## Comparing transverse speed of sound and elastic constant C44 across crystals of space group I4/mmm that contain platinum

We calculated transverse speed of sound and elastic constant C44 for 10 crystals of space group I4/mmm that contain platinum. The method was EAM and the program was LAMMPS. The results are collected in the table below.

```
crystal    transverse speed of sound (km/s)  C44 (GPa)
Fe3Pd4Pt                              2.262         91
Co2NiPt                               2.098         92
NiCu2Pt                               2.092         90
Fe2PdPt                               2.055         92
Ta8Pt                                 1.938         82
Pd3Pt5                                1.890         84
Fe12PdPt3                             1.852         84
Cu2AgPt                               1.843         78
ZrPt8                                 1.259         40
Au8Pt                                 1.193         44
```

The highest transverse speed of sound in this set belongs to Fe3Pd4Pt, and the lowest transverse speed of sound belongs to Au8Pt. Their values are 2.262 km/s and 1.193 km/s. Most crystals with a higher transverse speed of sound also have a higher elastic constant C44. This is a tendency, not a strict rule. The tendency does not hold everywhere. Take Fe3Pd4Pt and Fe2PdPt. The transverse speed of sound of Fe3Pd4Pt is 2.262 km/s and that of Fe2PdPt is 2.055 km/s, so Fe3Pd4Pt has the higher transverse speed of sound. Even so, the elastic constant C44 of Fe3Pd4Pt is lower than that of Fe2PdPt, 91 GPa compared with 92 GPa.